# Table of ionisation energy and electron affinity, films that contain tin

Below are 7 films that contain tin. For each, ionisation energy and electron affinity were calculated with HSE06@PBE, using GPAW. These calculations start from structures relaxed with another method, PBEsol.

| crystal | crystal structure | film | ionisation energy (eV) | electron affinity (eV) |
|---|---|---|---|---|
| SnO2(100) | rutile | 7.2 Å | 9.170 | 6.2 |
| Mg10Zn3Sn2O15(100) | – | 13 Å, Sn at the surface | 6.596 | 4.1 |
| Si3GeSn2(100) | Imm2 | 4.1 Å, H-capped | 5.230 | 3.1 |
| BaSnS2(010) | P2_1/c | 6.0 Å | 4.293 | 1.6 |
| Ge2SnC3(010) | Imm2 | 10.0 Å, H-capped | 4.796 | 2.0 |
| ZnSnO3(001) | C2/m | 17.6 Å | 9.119 | 6.1 |
| BeSnP2(110) | I-42d | 5.7 Å | 5.684 | 5.1 |

Sorted by ionisation energy, the crystals show a mostly rising electron affinity. A crystal with a higher ionisation energy usually has a larger electron affinity. Mg10Zn3Sn2O15(100) does not follow this. Its ionisation energy is higher than that of BeSnP2(110), 6.596 eV against 5.684 eV. Yet its electron affinity is smaller: 4.1 eV against 5.1 eV.

The mean ionisation energy is 8.295 eV for the 3 crystals that contain oxygen. It is 5.001 eV for the rest. The ionisation energy is highest for SnO2(100) (9.170 eV) and lowest for BaSnS2(010) (4.293 eV).